### The density of states near the Fermi level and change in volume per atom of point defects in crystals that contain tantalum from calculation

Here we turn to 11 point defects in crystals that contain tantalum. Their density of states near the Fermi level and change in volume per atom, as listed in the table, come from calculations with r2SCAN performed in VASP.

```
crystal,crystal structure,defect,DOS within 0.4 eV of the Fermi level (states/eV per atom),change in volume (%)
Ta2NbN3,P-62c,8.33% V,0.124,-0.9
ZrTa5C6,P-3m1,20% Sc,0.246,1.8
TaSiC2,P6_3mc,"Al-doped, cell of 32 atoms",0.286,0.9
TaNb3As2P2,Pmm2,25% S,0.299,-0.3
Ta2W3CN4,P-6m2,25% O,0.307,12.9
TaWMoP3,Amm2,16.7% C,0.363,-4.2
TaWAs2,Pmm2,12.5% Nb,0.385,0.0
TaNbCN,Pmm2,12.5% O,0.471,0.0
Ta2NbIr,Heusler,"Ti-doped, cell of 32 atoms",0.480,-0.3
Ta2Si,I4/mcm,"Sc-doped, cell of 24 atoms",0.541,0.7
Ti3TaSi4,Pmmm,12.5% Sn,0.542,4.6
```

The density of states near the Fermi level gives little indication of the change in volume per atom here. The largest change in volume per atom in the table, 12.9 %, belongs to Ta2W3CN4 with 25% O, whereas TaWMoP3 with 16.7% C has the smallest, −4.2 %.